**Comparing crystals of space group R-3m by net spin moments per atom**

This page gives calculated net spin moments per atom for 17 crystals of space group R-3m. The calculations were done in VASP 6.6.1 at the SCAN level. Before these calculations, all structures were relaxed with r2SCAN. The mean atomic mass in the table comes straight from the formula, not from the calculations.

| crystal | mean atomic mass (u) | net moment per atom (μB) |
|---|---|---|
| K3NaCrCl6 | 36.8 | 0.36 |
| K3NaCuCl6 | 37.9 | 0.09 |
| YNi3 | 66.2 | 0.17 |
| TiAl3Co3W | 61.2 | 0.58 |
| Ca3Mn2O8 | 27.5 | 0.31 |
| Sr3Mn2O8 | 38.5 | 0.31 |
| BaNi4O8 | 38.5 | 0.16 |
| YFe3 | 64.1 | 1.67 |
| CoNiSe2 | 68.9 | 0.20 |
| YCo3 | 66.4 | 0.97 |
| CsCrS2 | 62.3 | 0.75 |
| CoNiS2 | 45.4 | 0.21 |
| K3NaFeCl6 | 37.2 | 0.36 |
| Ba3Mn2O8 | 50.0 | 0.31 |
| TiAl3Co3Mo | 50.2 | 0.60 |
| Li3Fe3PdO8 | 28.2 | 1.00 |
| Li3PdOs3O8 | 55.1 | 0.20 |

The net spin moment per atom ranges from 0.09 μB for K3NaCuCl6 up to 1.67 μB for YFe3. The mean atomic mass and the net spin moment per atom show no obvious trend against each other in this set. For YNi3 and YCo3 the mean atomic mass is nearly the same (66.2 u vs. 66.4 u), but the net spin moment per atom differs noticeably (0.17 μB vs. 0.97 μB).